Values of Drude plasma energy and volume per atom for 8 crystals that contain platinum are given below. They were calculated with VASP at the PBE level.

```
crystal             Drude plasma energy (eV)  volume per atom (Å³)
NiPt (I4_1/amd)                          5.2                 13.43
MnCoNiPt (Pmmm)                          5.3                 12.68
Mn2NiPt (I4/mmm)                         5.5                 13.91
MnFeNiPt (Pmmm)                          5.8                 13.10
Fe2PdPt (I4/mmm)                         6.0                 13.92
Pd3Pt (Cu3Au type)                       6.8                 15.33
CuPt (WC type)                           6.8                 14.05
Pt2Ge3 (P-3m1)                           6.8                 18.39
```

The volume per atom and the Drude plasma energy tend to increase together in this table. Compare NiPt with MnCoNiPt. The volume per atom is 13.43 Å³ for NiPt and 12.68 Å³ for MnCoNiPt. The Drude plasma energy is 5.2 eV for NiPt and 5.3 eV for MnCoNiPt, so NiPt has the lower Drude plasma energy despite its larger volume per atom.

PBE usually gives volumes slightly larger than measured, and so densities slightly too low.